### Calculated band gap, mean nearest-neighbour distance, surface energy and electron affinity of films with (010) faces

The table below lists the band gap, mean nearest-neighbour distance, surface energy and electron affinity of 8 films with (010) faces, calculated with r2SCAN in the unnamed code.

| crystal | crystal structure | film | band gap (eV) | mean nearest-neighbour distance (Å) | surface energy (J/m²) | electron affinity (eV) |
|---|---|---|---|---|---|---|
| SiO2(010) | Pna2_1 | 7.1 Å | 4.3 | 1.57 | 2.158 | 3.9 |
| Ga2O3(010) | Pbcn | 10.0 Å | 1.6 | 1.91 | 1.748 | 5.3 |
| Mg3Zn2O5(010) | Immm | 8.6 Å | 3.1 | 2.10 | 0.987 | 2.2 |
| Li2O(010) | Pnma | 4.6 Å | 2.9 | 1.82 | 0.904 | 1.1 |
| Li2PdO2(010) | Immm | 3.8 Å | 1.8 | 1.92 | 0.720 | 2.2 |
| NaCdSb(010) | Pnma | 11.8 Å | 0.6 | 2.96 | 0.434 | 3.5 |
| Ag2S3(010) | Fdd2 | 12.3 Å | 1.7 | 2.23 | 0.205 | 3.9 |
| ZnHg2Te3(010) | Imm2 | 13.3 Å | 0.9 | 2.70 | 0.155 | 4.2 |

Crystals with a larger band gap generally have a smaller mean nearest-neighbour distance. Against this tendency, the mean nearest-neighbour distance of Mg3Zn2O5(010) is larger than that of Ga2O3(010), 2.10 Å as opposed to 1.91 Å, even though Mg3Zn2O5(010) has the larger band gap of the two (3.1 eV as opposed to 1.6 eV).